For 15 crystals of space group I-4m2, formation energy and mean nearest-neighbour distance were calculated with PET-OMat-S+D3(BJ) in UPET 0.3.1 and are given in the table. Unlike the other columns, the mean atomic mass followed directly from the formula.

| crystal | mean atomic mass (u) | formation energy (eV/atom) | mean nearest-neighbour distance (Å) |
|---|---|---|---|
| YSc2GaN4 | 38 | -1.47 | 2.229 |
| YSc2InN4 | 44 | -1.46 | 2.244 |
| Al2GaSbP2 | 51 | -0.29 | 2.427 |
| Al5Sb2P3 | 47 | -0.31 | 2.442 |
| Zn4CdSe5 | 77 | -0.63 | 2.474 |
| MnHg2S3 | 92 | -0.35 | 2.475 |
| Zn5TeSe4 | 77 | -0.59 | 2.477 |
| LaAlS3 | 52 | -1.58 | 2.508 |
| Ti3Pt3SiGe2 | 100 | -0.88 | 2.543 |
| Zn2CdTe2Se | 96 | -0.43 | 2.596 |
| MgCd2Se3 | 81 | -0.77 | 2.606 |
| Al6GaSb7 | 77 | -0.06 | 2.663 |
| Cd5TeSe4 | 101 | -0.51 | 2.673 |
| ZnHg2Te3 | 142 | -0.17 | 2.744 |
| LaAlTe3 | 110 | -0.82 | 2.841 |

On the whole, a larger mean nearest-neighbour distance went with a higher mean atomic mass in this table. Al6GaSb7 and MnHg2S3 did not fit the tendency. Al6GaSb7 had the larger mean nearest-neighbour distance, 2.663 Å against 2.475 Å, and still the lower mean atomic mass, 77 u against 92 u. Another exception was found for LaAlS3 and Zn4CdSe5. The mean nearest-neighbour distance of LaAlS3 was larger (2.508 Å against 2.474 Å for Zn4CdSe5), but its mean atomic mass of 52 u was lower than the 77 u of Zn4CdSe5. The mean nearest-neighbour distance ranged from 2.229 Å for YSc2GaN4 to 2.841 Å for LaAlTe3.